These 12 crystals of space group Imm2 are listed with their band gap and mean nearest-neighbour distance, which we calculated with optB88-vdW in CP2K 2026.2. Unlike the other columns, the mean atomic mass is fixed by the formula rather than calculated.

```json
[
  {"crystal": "P3N5", "mean atomic mass (u)": 20.37, "band gap (eV)": 2.6, "mean nearest-neighbour distance (Å)": 1.679},
  {"crystal": "Al2GaAs3", "mean atomic mass (u)": 58.08, "band gap (eV)": 1.2, "mean nearest-neighbour distance (Å)": 2.483},
  {"crystal": "Ge3PbSe2S2", "mean atomic mass (u)": 80.89, "band gap (eV)": 0.8, "mean nearest-neighbour distance (Å)": 2.629},
  {"crystal": "TaReMo2S8", "mean atomic mass (u)": 67.96, "band gap (eV)": 0.7, "mean nearest-neighbour distance (Å)": 2.420},
  {"crystal": "Mo2Te3S", "mean atomic mass (u)": 101.13, "band gap (eV)": 0.4, "mean nearest-neighbour distance (Å)": 2.662},
  {"crystal": "AlGa4As5", "mean atomic mass (u)": 68.05, "band gap (eV)": 0.3, "mean nearest-neighbour distance (Å)": 2.491},
  {"crystal": "Ga5As4P", "mean atomic mass (u)": 67.93, "band gap (eV)": 0.2, "mean nearest-neighbour distance (Å)": 2.458},
  {"crystal": "ReWMo2S8", "mean atomic mass (u)": 68.20, "band gap (eV)": 0.0, "mean nearest-neighbour distance (Å)": 2.413},
  {"crystal": "PtGe3Se2S2", "mean atomic mass (u)": 79.38, "band gap (eV)": 0.0, "mean nearest-neighbour distance (Å)": 2.578},
  {"crystal": "TiReMo2S8", "mean atomic mass (u)": 56.87, "band gap (eV)": 0.0, "mean nearest-neighbour distance (Å)": 2.409},
  {"crystal": "ScHfV2W2", "mean atomic mass (u)": 115.50, "band gap (eV)": 0.0, "mean nearest-neighbour distance (Å)": 2.781},
  {"crystal": "In5As4P", "mean atomic mass (u)": 90.48, "band gap (eV)": 0.0, "mean nearest-neighbour distance (Å)": 2.654}
]
```

The mean nearest-neighbour distance spans from P3N5, at 1.679 Å, to ScHfV2W2, at 2.781 Å. Sort by mean atomic mass and the mean nearest-neighbour distance mostly climbs along, though a few crystals step out of line. The trend fails for ReWMo2S8 and Al2GaAs3. ReWMo2S8 leads in mean atomic mass, 68.20 u to 58.08 u, and yet its mean nearest-neighbour distance of 2.413 Å is smaller than the 2.483 Å of Al2GaAs3.